## Calculated mean nearest-neighbour distance and band gap of crystals that contain titanium

Calculations with revPBE, run in SIESTA 5.4.2, provide the mean nearest-neighbour distance and band gap of the 7 crystals that contain titanium listed below.

```
crystal                    mean nearest-neighbour distance (Å)  band gap (eV)
TiSiO4 (C2)                                             1.7160           3.63
BaSrTi2O6 (Pmm2)                                        2.0831           1.79
TiAlBi2O6 (P4/mmm)                                      2.0909           0.00
BaTiO3 (P4mm)                                           2.0965           1.75
SrTiO3 (P6_3/mmc)                                       2.1170           1.76
BaTiO3 (cubic perovskite)                               2.1938           1.69
TiW (Cmmm)                                              2.7607           0.00
```

With mean nearest-neighbour distances of 2.0909 Å and 2.1170 Å, TiAlBi2O6 and SrTiO3 are almost alike in this respect, whereas their band gaps, 0.00 eV and 1.76 eV, are clearly apart. A larger mean nearest-neighbour distance is usually accompanied by a smaller band gap in this table. An exception is SrTiO3 compared with TiAlBi2O6. Its mean nearest-neighbour distance is larger: 2.1170 Å versus 2.0909 Å. Its band gap is larger: 1.76 eV versus 0.00 eV.